# The maximum atomic spin moment and maximum gap near the Fermi level of point defects in crystals that contain bismuth

Calculations with VASP at the HSE06 level furnish the maximum atomic spin moment and maximum gap near the Fermi level of the 12 point defects in crystals that contain bismuth collected in the following table. The calculations start from structures that had been relaxed with r2SCAN.

```
crystal	crystal structure	defect	max. spin moment of an atom (μB)	max. gap near the Fermi level (eV)
Na3BiO4	P2/c	Zr-doped, cell of 32 atoms	0.427	2.36
Ba2TaBiO6	R-3	Ta-on-Bi antisite, cell of 40 atoms	1.199	2.31
Li3BiO4	P2/c	12.5% F	0.239	1.69
BiFeO3	R3c	K-doped, cell of 40 atoms	4.120	1.49
Bi2SeO2	I4/mmm	3.85% Ru	3.625	1.33
BiSbO4	Cmmm	Cl-doped, cell of 24 atoms	0.264	1.05
BiSbTeSe2	–	P-doped, sheet, cell of 35 atoms	0.064	0.99
BiAs2S4	P1	Ge-doped, cell of 28 atoms	0.193	0.97
Cs2AgBiBr6	Fm-3m	Te-doped, cell of 30 atoms	0.408	0.94
InAg2BiS4	Pmn2_1	Sn-doped, cell of 32 atoms	0.176	0.92
ScBiSb2Se6	–	Mn-doped, sheet, cell of 40 atoms	4.185	0.82
MnBi2Te4	–	25% Sn, sheet	4.478	0.48
```

Of the crystals in the table, Zr-doped Na3BiO4 has the largest maximum gap near the Fermi level, at 2.36 eV, and MnBi2Te4 with 25% Sn the smallest, at 0.48 eV. The maximum gap near the Fermi level does not appear to follow the maximum atomic spin moment in any consistent way here. If one separates the 6 crystals that contain oxygen from the others, the mean maximum gap near the Fermi level is 1.71 eV in the first group and 0.85 eV in the second.